This table gives calculated values of effective electron mass and band gap for 17 crystals of 5 elements. The calculations were done with PBE in GPAW 26.7.0. These calculations start from crystal structures that had been relaxed with another method, namely PBEsol. The mean atomic mass is included for comparison. It follows from the formula rather than from the calculations.

| crystal | structure | electron mass (mₑ) | band gap (eV) | mean atomic mass (u) |
|---|---|---|---|---|
| Y2Ti4AgAuO12 | Pm | 6.22 | 1.4 | 43.31 |
| KLaHfTiO6 | Pmm2 | 1.08 | 2.3 | 50.04 |
| CsLiTaNbO6 | R3m | 1.03 | 2.8 | 50.97 |
| NaLi2AgH8N4 | C2 | 0.74 | 2.3 | 13.05 |
| Li4SiPCN3 | Amm2 | 0.62 | 1.5 | 14.09 |
| CaAlSnBO6 | R3 | 0.52 | 3.0 | 29.26 |
| Mg3CdSiSnO8 | R3m | 0.30 | 2.0 | 32.87 |
| Y2Sc6AlGaN10 | P1 | 0.27 | 0.4 | 34.22 |
| NaLiCdSiO4 | Pmm2 | 0.27 | 0.3 | 29.30 |
| AlGa10InAs2P10 | P1 | 0.24 | 0.6 | 54.11 |
| Zn3CdSiSnO8 | R3m | 0.23 | 1.2 | 41.67 |
| MgScGaSnN4 | Pm | 0.23 | 1.3 | 39.22 |
| YMgGaSnN4 | Pm | 0.18 | 0.9 | 44.71 |
| Zn4Be2Te2Se3S | Cm | 0.17 | 1.1 | 66.98 |
| Al2In3BSb3P3 | P31m | 0.11 | 0.4 | 72.29 |
| SrLiAlIn2P4 | P-42m | 0.10 | 0.7 | 52.79 |
| Al3GaBi2SbP | Cm | 0.03 | 0.4 | 90.17 |

The largest band gap in this table is that of CaAlSnBO6, 3.0 eV, while the smallest is that of NaLiCdSiO4, 0.3 eV. There is a tendency here: the larger the band gap, the larger the effective electron mass. It does not hold for every pair. Compared with NaLiCdSiO4, Zn4Be2Te2Se3S has the larger band gap (1.1 eV against 0.3 eV), yet its effective electron mass of 0.17 mₑ is smaller than the 0.27 mₑ of NaLiCdSiO4. Comparing CaAlSnBO6 with Y2Ti4AgAuO12 gives another counter-example. Of the two, CaAlSnBO6 has the larger band gap, 3.0 eV rather than 1.4 eV, and yet the effective electron mass of CaAlSnBO6, 0.52 mₑ, is smaller than the 6.22 mₑ found for Y2Ti4AgAuO12. Averaged over the 3 crystals that contain indium, the band gap is 0.6 eV, compared with 1.5 eV for the remaining crystals.